Band gap and formation energy of crystals that contain tin: Calculated Values

This table covers 15 crystals that contain tin. Their band gap and formation energy come from HSE06 calculations run in the unnamed code.

```
crystal        structure  band gap (eV)  formation energy (eV/atom)
InAu2Sn            P-3m1           0.00                      -0.197
SnO2            fluorite           1.82                      -1.379
Sn2C        antifluorite           0.00                       1.575
ZrSnPb2O6           Pmm2           3.86                      -1.957
Li2SnF6             P321           8.01                      -2.837
InSn3              I-42d           0.00                       0.090
Zr2TiSnO8           Pmma           3.63                      -2.960
Sr2TiSnO6           I4/m           4.79                      -2.770
Zn2Sn2SbP3            C2           1.06                      -0.195
GeSn3              I-42d           0.00                       0.180
Zr3SnO8            I-42m           5.61                      -3.062
SnPb3Te4           Pm-3m           0.41                      -0.413
ZrSnO4            I4_1/a           5.08                      -2.555
Sn3PbTe4           Pm-3m           0.26                      -0.314
NiSn           NiAs type           0.00                      -0.277
```

Where the band gap is larger, the formation energy is usually lower. ZrSnO4 and Zr2TiSnO8 run against this tendency: ZrSnO4 has the larger band gap (5.08 eV against 3.63 eV), yet its formation energy is higher, -2.555 eV/atom against -2.960 eV/atom.